The table lists the band gap, elastic constant C13 and lattice parameter a of 11 crystals of space group I-4m2 that contain selenium, calculated with r2SCAN in VASP. Of the listed quantities, the mean atomic mass is the one that does not depend on the calculations, since the formula determines it. Some of these crystals exist only on paper, and calculations like these do not show which of them can be made.

```
crystal,band gap (eV),mean atomic mass (u),C13 (GPa),a (Å)
In2CuBiSe2,0.00,110,41.65,4.4027
Sc2AgAsSe2,1.28,72,49.24,4.3230
Mg3Hg2Se5,0.97,87,44.19,4.2840
Cd3Se2S,1.15,88,48.93,4.2830
In2CuAsSe2,0.00,88,49.31,4.2113
Mg4CdSe3S2,2.65,51,47.89,4.1562
Mg3Se2S,3.47,44,46.67,4.1350
Al2AgAsSe2,1.41,66,51.50,3.9762
Be2Cd3Se4S,1.50,70,53.84,3.9400
Mg3Be2Se4S,3.39,44,49.99,3.8799
Be4CdSe3S2,2.59,45,57.66,3.6592
```

With 57.66 GPa, the elastic constant C13 of Be4CdSe3S2 is the highest in the table. The elastic constant C13 of In2CuBiSe2, 41.65 GPa, is the lowest. On the whole, the lattice parameter a and the elastic constant C13 move in opposite directions: where the lattice parameter a is larger, the elastic constant C13 is mostly lower. The trend does not hold for Sc2AgAsSe2 and Mg3Se2S. Although Sc2AgAsSe2 has the larger lattice parameter a, 4.3230 Å compared with 4.1350 Å, its elastic constant C13 of 49.24 GPa is higher than that of Mg3Se2S, 46.67 GPa. If we take only the 3 crystals that contain beryllium, the mean elastic constant C13 is 53.83 GPa. The crystals outside this group give a mean of 47.42 GPa.